## Band gap and elastic constant C12 of crystals of space group P4/mmm that contain chlorine

The band gap and elastic constant C12 in the following table were computed in the unnamed code with r2SCAN, for 6 crystals of space group P4/mmm that contain chlorine. The mean atomic mass in the table is not a result of the calculations. It follows directly from the formula.

```
crystal     mean atomic mass (u)  band gap (eV)  C12 (GPa)
Tl2ICl                     142.8           2.11         21
In2ICl                      98.0           1.04         20
LaSc2S4Cl                   49.1           0.99         63
MgZr2As3Cl                  66.7           0.00         80
BaSrPCl                     72.8           0.00         32
BaSrAsCl                    83.8           0.00         30
```

MgZr2As3Cl has the highest elastic constant C12 in the table, 80 GPa, and In2ICl the lowest, 20 GPa. On the whole, the elastic constant C12 tends to be lower where the mean atomic mass is higher. This does not hold for Tl2ICl and In2ICl. Although Tl2ICl has a higher mean atomic mass, 142.8 u against 98.0 u, its elastic constant C12 of 21 GPa is higher than the 20 GPa of In2ICl.